For 10 films that contain bismuth, the surface energy and mean nearest-neighbour distance were obtained from r2SCAN calculations carried out with the unnamed plane-wave code, and the results are collected in the following table.

\begin{tabular}{lrrrr}
\hline
crystal & crystal structure & film & surface energy (J/m²) & mean nearest-neighbour distance (Å) \\
\hline
Ga4CdBi4S(010) & R3m & 4.4 Å & 0.3 & 2.5922 \\
AgBiAsI(11-20) & R3m & 6.2 Å & 0.3 & 2.7377 \\
Na3Bi(0001) & P6\_3/mmc & 14.0 Å & 0.4 & 3.2397 \\
CaZnBiF(100) & P4/nmm & 4.2 Å & 0.4 & 2.4159 \\
GaBi(110) & zinc blende & 13.4 Å & 0.4 & 2.7397 \\
NiBi(11-20) & NiAs type & 4.1 Å & 0.6 & 2.5626 \\
Sr2Ca2Bi2O(100) & Imm2 & 12.0 Å & 0.8 & 2.7348 \\
ThBi2(100) & P4/nmm & 11.3 Å & 0.9 & 3.2101 \\
MgBi2O6(100) & P4\_2/mnm & 7.3 Å & 1.1 & 2.0409 \\
YNiBi(110) & half-Heusler & 11.3 Å & 1.2 & 2.6959 \\
\hline
\end{tabular}

No clear relation between the mean nearest-neighbour distance and the surface energy appears in this table. GaBi(110) and Sr2Ca2Bi2O(100) have nearly the same mean nearest-neighbour distance, 2.7397 Å and 2.7348 Å, yet their surface energies differ clearly, at 0.4 J/m² and 0.8 J/m².